For 12 crystals of space group Pmm2 I ran PET-MAD-S 1.6 calculations in UPET to get the shear moduli. The values are in the table. I took the mean atomic mass from the formula, not from the calculations.

\begin{tabular}{lrr}
\hline
crystal & shear modulus (GPa) & mean atomic mass (u) \\
\hline
Al2B4AsP5 & 89.68 & 27.25 \\
TiV2MoSi8 & 78.34 & 39.20 \\
Nb4CN3 & 185.55 & 53.21 \\
Ti2Ta2CN3 & 154.06 & 63.96 \\
Al3InSb2AsP & 30.42 & 68.15 \\
Mg3BiAs & 24.60 & 71.36 \\
Sn5C3 & 45.69 & 78.70 \\
GaInSbAs & 28.02 & 95.31 \\
In2CuAg5 & 27.06 & 104.07 \\
MgPbTeSe & 17.45 & 109.52 \\
KYPt2As2 & 19.64 & 111.33 \\
Ga2In2Bi3P & 22.18 & 128.38 \\
\hline
\end{tabular}

Crystals with a higher shear modulus mostly have a lower mean atomic mass, though not in every case. One exception is Nb4CN3: its shear modulus is higher than that of Al2B4AsP5 (185.55 GPa against 89.68 GPa), yet its mean atomic mass is higher (53.21 u against 27.25 u).